**Calculated effective electron mass and band gap for single layers**

The table gives effective electron mass and band gap of 7 single layers. These are calculated values, obtained with r2SCAN in GPAW. All geometries come from a prior relaxation with r2SCAN+D3(BJ).

```
crystal,electron mass (mₑ),band gap (eV)
PtSnS4,0.497,1.45
CdCl2,0.474,4.66
Mo2SeS3,0.473,1.71
HfS2,0.451,1.65
WSeS,0.328,1.84
Sn4TeSe4S3,0.320,1.02
Ga2In2Se3S,0.178,2.19
```

Knowing the effective electron mass of a crystal in this table does not help predict its band gap. CdCl2 has the largest band gap in the table, at 4.66 eV. Sn4TeSe4S3 has the smallest, at 1.02 eV.